Below are 12 crystals that contain strontium. For each, the formation energy and maximum zone-centre phonon frequency without LO shift are given. The values come from PET-OMAD-S calculations in UPET.

| crystal | structure | formation energy (eV/atom) | max. phonon at Γ, no LO shift (cm⁻¹) |
|---|---|---|---|
| SrAl2Ag2 | I4/mmm | -0.250 | 309.76 |
| SrHg4S5 | R-3m | -0.456 | 252.16 |
| SrGa2H2 | P-3m1 | -0.468 | 1314.20 |
| SrTl | CsCl type | -0.472 | 90.28 |
| SrN2 | I4/mmm | -0.660 | 1554.22 |
| SrTaSe2 | P-6m2 | -0.724 | 254.50 |
| SrAl2P2 | P6_3/mmc | -0.727 | 413.21 |
| BaSrHgSb2 | P3m1 | -0.785 | 131.75 |
| NaSrP | half-Heusler | -0.791 | 197.81 |
| SrCu2SiS4 | I-42m | -0.924 | 515.19 |
| Sr2TiNbSe6 | P-3m1 | -1.312 | 292.09 |
| BaSrHf2S6 | P-6m2 | -1.780 | 366.41 |

In this table the maximum zone-centre phonon frequency without LO shift and the formation energy show no clear relation. Crystals that contain sulfur: 3 entries, mean formation energy -1.053 eV/atom. All others: mean formation energy -0.688 eV/atom.